**Films that contain nickel and their net spin moment per atom and density of states near the Fermi level**

This table covers 8 films that contain nickel. It shows the net spin moment per atom and density of states near the Fermi level of each. The values were computed with PBEsol, using VASP. The structures used here come from a relaxation with PBE.

```
crystal          crystal structure                    film  net moment per atom (μB)  DOS within 0.2 eV of the Fermi level (states/eV per atom)
Fe2CoNi(001)                  Cmcm                   4.1 Å                     2.046                                                        0.9
Fe2Ni(10-10)                 P-3m1                  14.0 Å                     2.016                                                        1.1
Fe3CoNiPd(010)                Amm2                   7.4 Å                     1.872                                                        1.1
FeNi(010)                   P4/mmm                   7.2 Å                     1.731                                                        1.3
CoNiRu(11-20)                 P3m1                   6.5 Å                     0.783                                                        1.5
NiPd(11-20)                   R-3m                   6.7 Å                     0.514                                                        1.7
FeCoNi2Si4(110)                  –  9 Å, Fe at the surface                     0.172                                                        0.7
HfCoNiSi2(100)               I-4m2                   5.6 Å                     0.032                                                        1.0
```

The net spin moment per atom does not follow the density of states near the Fermi level in any clear way here. Consider the 5 crystals that contain iron. On average their density of states near the Fermi level is 1.0 states/eV per atom. The other crystals average 1.4 states/eV per atom. Of all crystals here, NiPd(11-20) has the highest density of states near the Fermi level. Its value is 1.7 states/eV per atom. The lowest density of states near the Fermi level is that of FeCoNi2Si4(110), at 0.7 states/eV per atom.